The table lists the density, band gap and mean nearest-neighbour distance of 8 crystals that contain tellurium, calculated with r2SCAN in the unnamed code. No calculation is needed for the mean atomic mass, which the formula fixes.

| crystal | structure | density (g/cm³) | band gap (eV) | mean nearest-neighbour distance (Å) | mean atomic mass (u) |
|---|---|---|---|---|---|
| CdPb3Te4 | Pm-3m | 7.788 | 0.000 | 3.213 | 155.55 |
| Hg2TeS | P4/mmm | 9.366 | 0.000 | 2.911 | 140.21 |
| ZnPbTe2 | I4/mcm | 7.652 | 0.193 | 2.881 | 131.94 |
| Sb3Te2 | R-3m | 6.364 | 0.000 | 2.994 | 124.10 |
| AlCd2AgTe4 | Pmm2 | 5.437 | 0.332 | 2.690 | 108.76 |
| RbYTe2 | P6_3/mmc | 4.743 | 1.742 | 3.248 | 107.39 |
| Zn2CdTe3 | I-4m2 | 5.643 | 1.472 | 2.687 | 104.33 |
| CuGeTeSe | P4/mmm | 6.724 | 0.000 | 2.720 | 85.69 |

Across the table, density and band gap mostly move in opposite directions, a higher density usually meaning a smaller band gap. ZnPbTe2 runs against this trend: its density is higher than that of Sb3Te2 (7.652 g/cm³ against 6.364 g/cm³), yet its band gap, at 0.193 eV, is larger than the 0.000 eV of Sb3Te2.